# Density of states near the Fermi level and maximum atomic spin moment of point defects in crystals that contain iron: calculated values

Calculated values of the density of states near the Fermi level and maximum atomic spin moment are reported here for 7 point defects in crystals that contain iron. All calculations were carried out in VASP at the r2SCAN level.

| crystal | crystal structure | defect | DOS within 0.4 eV of the Fermi level (states/eV per atom) | max. spin moment of an atom (μB) |
|---|---|---|---|---|
| FeNiPt2 | P4/mmm | Cu-doped, cell of 32 atoms | 0.61 | 3.43 |
| Fe3Ni5Pt4 | Pmmm | 25% Zn | 0.61 | 3.38 |
| FeNi2Pd | P4/mmm | Ni-on-Pd antisite, cell of 32 atoms | 0.66 | 3.32 |
| FeNiB2 | Pmc2_1 | 25% S | 0.49 | 2.28 |
| FePt3 | P4/mmm | Pd-doped, cell of 32 atoms | 0.73 | 3.56 |
| FeCo2Si | Heusler | Ir-doped, cell of 32 atoms | 0.43 | 3.12 |
| ThAl8Fe4 | I4/mmm | Fe-on-Al antisite (14-fold site), cell of 26 atoms | 0.51 | 2.82 |

Where the density of states near the Fermi level is higher, the maximum atomic spin moment is mostly larger too. Against the trend, a higher density of states near the Fermi level is found for the Ni-on-Pd antisite in FeNi2Pd than for Cu-doped FeNiPt2 (0.66 states/eV per atom and 0.61 states/eV per atom), whereas the maximum atomic spin moment of the Ni-on-Pd antisite in FeNi2Pd is smaller: 3.32 μB, compared with 3.43 μB.